### Results for crystals that contain phosphorus: Poisson's ratio, volume per atom, Debye temperature and band gap

This table gathers calculated values of the Poisson's ratio, volume per atom, Debye temperature and band gap for 19 crystals that contain phosphorus. All of them come from PBEsol calculations run in VASP.

| crystal | Poisson's ratio | volume per atom (Å³) | elastic Debye temperature (K) | band gap (eV) |
|---|---|---|---|---|
| Zn6P3I2Br (P31m) | 0.2955 | 24.63 | 203.88 | 0.424 |
| ZnSiP2 (I-42d) | 0.2509 | 18.74 | 499.54 | 1.167 |
| LiIn3P2Te2 (P-4m2) | 0.3241 | 28.50 | 200.04 | 0.692 |
| Al2Ga3AsP4 (Cm) | 0.2568 | 20.73 | 433.79 | 1.345 |
| In4Sb2AsP (R3m) | 0.3040 | 30.64 | 214.51 | 0.000 |
| Al3Sb2P (I-4m2) | 0.2779 | 26.08 | 328.21 | 0.770 |
| Cd2SiGeP4 (I-4) | 0.2877 | 21.55 | 356.21 | 1.257 |
| CdPbP2 (I-42d) | 0.3083 | 26.54 | 228.62 | 0.000 |
| B4SbAsP2 (Pmm2) | 0.1581 | 13.49 | 716.72 | 0.557 |
| Al2Ga2InP5 (Imm2) | 0.2681 | 21.22 | 420.67 | 1.324 |
| Al4P3N (Pm-3m) | 0.2553 | 14.26 | 657.21 | 0.000 |
| In4SbP3 (P-43m) | 0.2975 | 27.57 | 255.62 | 0.000 |
| Ga2BiP (I-42d) | 0.2566 | 25.07 | 264.17 | 0.000 |
| Ga2In2SbAsP2 (Pm) | 0.2772 | 25.34 | 283.89 | 0.000 |
| MgAs3P (Pc) | 0.2674 | 22.12 | 305.04 | 0.000 |
| Al2Ga3InP6 (P-4m2) | 0.2638 | 21.05 | 422.54 | 1.290 |
| Al3Ga3SbAs3P2 (P31m) | 0.2639 | 22.75 | 360.55 | 1.096 |
| Al2AsP (P2_1/m) | 0.2718 | 22.36 | 421.56 | 0.354 |
| InP (P4_2/mnm) | 0.3447 | 26.79 | 242.00 | 0.707 |

The highest Poisson's ratio in this set belongs to InP (0.3447), and the lowest Poisson's ratio belongs to B4SbAsP2 (0.1581). As a broad tendency, the crystals with a larger volume per atom are also the ones with a higher Poisson's ratio, though not in every case. The comparison between Ga2BiP and Cd2SiGeP4 departs from this pattern, since Ga2BiP has the larger volume per atom, 25.07 Å³ against 21.55 Å³, while its Poisson's ratio is lower, 0.2566 against 0.2877. A mean Poisson's ratio of 0.2971 is found for the 7 crystals that contain indium, and one of 0.2625 for the remaining crystals.